We calculate the band gap and formation energy of 12 crystals that contain potassium with PBEsol in SIESTA 5.4.2 and collect the values in the table below.

```
crystal,structure,band gap (eV),formation energy (eV/atom)
KHF2,R-3m,6.699,-2.442
KGaF4,I-4m2,5.052,-2.707
KAuO2,Cmcm,1.275,-0.832
KInH2O2,C2,0.231,-1.151
K2SnF4,I4/mmm,2.288,-2.594
K2MgZnF6,Fm-3m,5.831,-3.075
K2PtCl6,Fm-3m,1.528,-1.431
K2NiF4,I4/mmm,0.467,-2.483
RbKAl2F8,Cmmm,7.003,-3.436
K3VBi2O9,P4/mmm,0.000,-1.435
KSrHfBiO6,P4_2/mmc,0.378,-2.384
KInSn,half-Heusler,0.000,-0.124
```

The formation energy and the band gap largely move in opposite directions. KAuO2 and K3VBi2O9 go against this tendency: KAuO2 has the higher formation energy (−0.832 eV/atom against −1.435 eV/atom), yet its band gap is larger (1.275 eV against 0.000 eV). The tendency fails again for KHF2 against KGaF4. With −2.442 eV/atom, KHF2 has a higher formation energy than KGaF4 with −2.707 eV/atom, while its band gap, 6.699 eV, is larger than the 5.052 eV of KGaF4.